Crystals that contain nickel: transverse speed of sound and elastic constant C11

We calculated the transverse speed of sound and elastic constant C11 of 9 crystals that contain nickel with LDA, using GPAW 26.7.0, and collect the values below.

```
crystal,transverse speed of sound (km/s),C11 (GPa)
TiNiGe (half-Heusler),3.7,286.45
FeNi3 (Cu3Au type),3.5,348.10
Ni3Ru (Cu3Au type),3.3,380.75
Ni3Sn (Cu3Au type),3.1,305.78
HfNiGe (half-Heusler),3.0,293.98
Ga2NiRu (P4/mmm),2.9,301.06
YNi2 (cubic Laves),2.7,205.97
NiCu2Ag (P4/mmm),2.4,230.05
LaNi2 (cubic Laves),2.0,170.29
```

At the top of the elastic constant C11 range stands Ni3Ru with 380.75 GPa. At the bottom stands LaNi2 with 170.29 GPa. Crystals with a higher elastic constant C11 mostly have a higher transverse speed of sound as well. Compare Ni3Sn and TiNiGe: the elastic constant C11 is 305.78 GPa for Ni3Sn and 286.45 GPa for TiNiGe, while the transverse speed of sound is 3.1 km/s and 3.7 km/s. Against the tendency, the transverse speed of sound of Ni3Sn is lower.